Crystals that contain iron: basal-plane Drude plasma energy and product of resistivity and mean free path

The values in this table are basal-plane Drude plasma energy and product of resistivity and mean free path for 7 crystals that contain iron, calculated in VASP 6.6.1 at the PBEsol level. Keep in mind that the average atomic mass is simply worked out from the formula and involves no calculation of the crystal.

\begin{tabular}{lrrr}
\hline
crystal & basal-plane Drude plasma energy (eV) & resistivity × mean free path (×10⁻¹⁶ Ω m²) & mean atomic mass (u) \\
\hline
YFe2Si2 (I4/mmm) & 3.395 & 10.9 & 51.35 \\
FeCo2Ni (P-6m2) & 5.653 & 6.6 & 58.10 \\
FeCo (P-3m1) & 5.892 & 4.8 & 57.39 \\
LaFeGe3 (I4mm) & 2.718 & 19.6 & 82.53 \\
Fe2CoNi (I4/mmm) & 6.156 & 6.4 & 57.33 \\
FeCoPt2 (R-3m) & 7.222 & 7.2 & 126.23 \\
MnFe3 (P4/mmm) & 5.274 & 7.2 & 55.62 \\
\hline
\end{tabular}

The product of resistivity and mean free path is largest for LaFeGe3, with 19.6 ×10⁻¹⁶ Ω m², and smallest for FeCo, with 4.8 ×10⁻¹⁶ Ω m². On the whole, the product of resistivity and mean free path goes down as the basal-plane Drude plasma energy goes up: where the basal-plane Drude plasma energy is higher, the product of resistivity and mean free path is usually smaller.

FeCoPt2 goes against this. Its basal-plane Drude plasma energy is higher than that of FeCo (7.222 eV against 5.892 eV), yet its product of resistivity and mean free path is larger (7.2 ×10⁻¹⁶ Ω m² against 4.8 ×10⁻¹⁶ Ω m²). Averaged over the 4 entries that contain cobalt, the product of resistivity and mean free path is 6.2 ×10⁻¹⁶ Ω m², compared with 12.6 ×10⁻¹⁶ Ω m² for the remaining ones.